The following 10 crystals that contain manganese were calculated with MEAM. The program was LAMMPS 22 Jul 2025. The table shows their shear modulus and mean nearest-neighbour distance.

| crystal | shear modulus (GPa) | mean nearest-neighbour distance (Å) |
|---|---|---|
| MnFeNi2 (P4mm) | 59.6 | 2.504 |
| MnCo7 (P4/mmm) | 60.2 | 2.434 |
| Mn2FeNi5 (Pmmm) | 68.6 | 2.515 |
| MnFe2Co (Imm2) | 69.9 | 2.443 |
| MnFe4Co2 (Fmm2) | 70.1 | 2.458 |
| Mn3Co2Ni7 (Pmmm) | 72.9 | 2.510 |
| Mn2CoNi5 (Pmmm) | 73.0 | 2.506 |
| Mn2FeCo9 (P4/mmm) | 76.0 | 2.501 |
| MnFe2Co2Ni7 (Amm2) | 84.8 | 2.500 |
| MnFe2Co2Ni7 (P-4m2) | 85.5 | 2.504 |

Here the mean nearest-neighbour distance does not follow the shear modulus in any clear way.